# Crystals of space group I-4m2 that contain antimony: computed mean nearest-neighbour distance, Young's modulus, elastic constant C13 and Poisson's ratio

Below are 13 crystals of space group I-4m2 that contain antimony with their mean nearest-neighbour distance, Young's modulus, elastic constant C13 and Poisson's ratio. The values were calculated with PET-OMat-S, using UPET.

```
crystal     mean nearest-neighbour distance (Å)  Young's modulus (GPa)  C13 (GPa)  Poisson's ratio
Si2BiSbO8                                  1.76                 159.04       96.8           0.3073
AlB2Sb3                                    2.39                  85.87       53.6           0.3045
Ga2InSbP2                                  2.50                  83.51       41.0           0.2529
AlGa2Sb2P                                  2.57                  80.65       36.3           0.2431
Al5Sb3As2                                  2.59                  79.79       40.3           0.2582
AlGa2Sb3                                   2.69                  73.92       33.3           0.2392
Ga2InSbAs2                                 2.58                  72.44       36.2           0.2557
Al6GaSb7                                   2.70                  71.17       35.7           0.2567
In3SbP2                                    2.65                  61.75       38.6           0.2873
In3Sb2P                                    2.75                  56.78       32.0           0.2773
In5Sb3As2                                  2.77                  52.57       32.4           0.2898
GaIn2Sb3                                   2.79                  49.61       29.0           0.2774
Ga2InSbN2                                  2.18                  48.59       70.3           0.4009
```

The elastic constant C13 ranges from 29.0 GPa for GaIn2Sb3 to 96.8 GPa for Si2BiSbO8. In most cases, the crystal with the higher elastic constant C13 has the smaller mean nearest-neighbour distance.

Al5Sb3As2 and AlGa2Sb2P go against this. The elastic constant C13 of Al5Sb3As2 is higher (40.3 GPa against 36.3 GPa), but its mean nearest-neighbour distance is larger (2.59 Å against 2.57 Å). Likewise, the elastic constant C13 of In3SbP2 is higher than that of Ga2InSbAs2 (38.6 GPa and 36.2 GPa), yet its mean nearest-neighbour distance is larger, with 2.65 Å for In3SbP2 and 2.58 Å for Ga2InSbAs2. The elastic constant C13 decreases step by step along Ga2InSbN2 70.3 GPa, Ga2InSbP2 41.0 GPa, Ga2InSbAs2 36.2 GPa, where only one element moves down a group.